### Crystals of space group P4/mmm: elastic constant C13 and elastic constant C33

For 10 crystals of space group P4/mmm I computed the elastic constant C13 and elastic constant C33 with PET-MAD-S 1.6 in UPET 0.3.1, and the results are collected in the table below. The mean atomic mass does not depend on the calculations at all, as it is fixed by the formula.

| crystal | mean atomic mass (u) | C13 (GPa) | C33 (GPa) |
|---|---|---|---|
| RbWP2F | 70 | 59 | 108 |
| K2TaBiO6 | 56 | 36 | 333 |
| LaH2F | 40 | -9 | 209 |
| CaMgH4 | 11 | 11 | 129 |
| ScH2F | 16 | 7 | 297 |
| GaAs | 72 | 43 | 77 |
| Cs3K2Cl5 | 65 | 7 | 45 |
| RbWAs2F | 88 | 50 | 111 |
| NaSnHBr2 | 61 | 0 | 55 |
| RbWN2F | 63 | 38 | 213 |

Crystals with a higher elastic constant C13 tend to have a higher mean atomic mass as well, though the trend is not strict. The trend breaks for CaMgH4 relative to NaSnHBr2, where a higher elastic constant C13 (11 GPa rather than 0 GPa) comes with a mean atomic mass that is lower, namely 11 u rather than 61 u. A further case that does not fit is K2TaBiO6 compared with Cs3K2Cl5: even with the higher elastic constant C13 of the two, 36 GPa against 7 GPa, K2TaBiO6 shows a lower mean atomic mass of 56 u, while Cs3K2Cl5 sits at 65 u.